**Computed values of gap between filled and empty levels, defect formation energy, maximum shift of a host atom and outward shift of the neighbours: sulfur vacancies**

This table contains calculated gap between filled and empty levels, defect formation energy, maximum shift of a host atom and outward shift of the neighbours for 11 sulfur vacancies. Method: PBE+D3(BJ). Program: VASP.

| crystal | crystal structure | defect | gap between filled and empty levels (eV) | defect formation energy (eV) | max. shift of a host atom (Å) | mean outward shift of neighbours (Å) |
|---|---|---|---|---|---|---|
| SiSnSe2S2 | Pm | S vacancy (next to 1 Si and 2 Sn), cell of 23 atoms | 0.39 | 1.6 | 0.709 | 0.0 |
| CeZrS2O2 | R3m | S vacancy (next to 3 Ce), cell of 23 atoms | 0.00 | 2.2 | 0.047 | 0.0 |
| WMo3Se4S4 | P3m1 | S vacancy (site 3 of 4), cell of 35 atoms | 0.06 | 3.4 | 0.088 | 0.0 |
| Al4SeS3 | P3m1 | S vacancy (site 2 of 3), cell of 31 atoms | 0.87 | 3.8 | 0.214 | -0.2 |
| ZrHf3S8 | P-3m1 | S vacancy (site 1 of 4), cell of 35 atoms | 0.00 | 4.1 | 0.338 | 0.3 |
| W4SeS7 | Cm | S vacancy (site 5 of 7), cell of 23 atoms | 0.56 | 3.4 | 0.057 | 0.0 |
| NbGaSe2S2 | Pm | S vacancy (2-fold site), cell of 23 atoms | 0.06 | 1.3 | 0.690 | 0.6 |
| TiSnS4 | P-3m1 | S vacancy (next to 3 Ti), cell of 23 atoms | 0.00 | 2.6 | 0.276 | 0.3 |
| InS | R3m | S vacancy (site 1 of 2), cell of 27 atoms | 0.91 | 2.3 | 0.311 | -0.3 |
| WS2 | P6_3/mmc | S vacancy, +2% biaxial strain in the (0001) plane, cell of 23 atoms | 0.23 | 2.3 | 0.044 | 0.0 |
| MoS2 | P6_3/mmc | S vacancy, +2.4% biaxial strain in the (0001) plane, cell of 23 atoms | 0.03 | 2.1 | 0.050 | 0.0 |

A larger outward shift of the neighbours mostly goes with a smaller gap between filled and empty levels in this set. An exception is the S vacancy in NbGaSe2S2: its outward shift of the neighbours is larger than that of the S vacancy in CeZrS2O2 (0.6 Å against 0.0 Å), but its gap between filled and empty levels is larger (0.06 eV against 0.00 eV). All defects are in the neutral charge state, and their energies are given for exchange of atoms with the pure elements.